### Calculated density of states near the Fermi level and substitution energy for point defects in crystals that contain copper

I ran PBE calculations in Quantum ESPRESSO 7.5 on 11 point defects in crystals that contain copper to get their density of states near the Fermi level and substitution energy. The table gives the results.

```
crystal   crystal structure                      defect  DOS within 0.4 eV of the Fermi level (states/eV per atom)  substitution energy (eV)
CuAu                 P4/mmm  Ni-doped, cell of 32 atoms                                                      0.349                       0.2
AlNiCuRu              F-43m  Pd-doped, cell of 32 atoms                                                      1.017                       0.1
Cu3Pd            Cu3Au type  Zn-doped, cell of 32 atoms                                                      0.323                       0.0
NiCu6Pt              P4/mmm  Zn-doped, cell of 32 atoms                                                      0.417                      −0.6
LaCu2Ge2             I4/mmm  Al-doped, cell of 25 atoms                                                      0.310                       0.3
AlCu6Ir              P4/mmm  Ni-doped, cell of 32 atoms                                                      0.373                      −0.2
CaCuO2               P4/mmm   Y-doped, cell of 32 atoms                                                      0.172                      −2.1
ZnCuSe2                 R3m  Ga-doped, cell of 28 atoms                                                      0.433                      −1.7
CuAsS                  Pnma  Al-doped, cell of 24 atoms                                                      0.167                      −0.5
BaYCu2O5             P4/mmm  Co-doped, cell of 36 atoms                                                      0.428                      −1.4
ZrCdCu2             Heusler  Pd-doped, cell of 32 atoms                                                      0.441                      −0.7
```

As far as I can tell, the substitution energy and the density of states near the Fermi level vary independently in this table.

These are neutral defects. Any atoms added or removed are exchanged with the pure elements.